# Mean nearest-neighbour distance, density and band gap of crystals of space group R-3c that contain carbon

The table below lists the mean nearest-neighbour distance, density and band gap of 8 crystals of space group R-3c that contain carbon, all calculated with PBEsol in VASP 6.6.1.

```
crystal  mean nearest-neighbour distance (Å)  density (g/cm³)  band gap (eV)
ZnCO3                                  1.456            4.454           3.61
CdCO3                                  1.495            4.984           2.76
CdCS3                                  1.897            3.740           0.63
CdSe3C                                 2.040            5.247           0.23
Zr3C2                                  2.301            6.554           0.00
FeCS3                                  1.808            4.204           0.00
Pd3C                                   2.047           10.736           0.00
FeSe3C                                 1.971            6.314           0.00
```

Of the crystals in the table, Zr3C2 has the largest mean nearest-neighbour distance, at 2.301 Å, and ZnCO3 has the smallest, at 1.456 Å. Broadly speaking, where the mean nearest-neighbour distance is larger, the density is higher as well. Not every pair follows this. The density of CdCS3 (3.740 g/cm³) is lower than that of ZnCO3 (4.454 g/cm³), even though CdCS3 has a larger mean nearest-neighbour distance, 1.897 Å against 1.456 Å. Although CdSe3C and Pd3C are almost level in mean nearest-neighbour distance (2.040 Å against 2.047 Å), the density of CdSe3C is 5.247 g/cm³ and that of Pd3C is 10.736 g/cm³.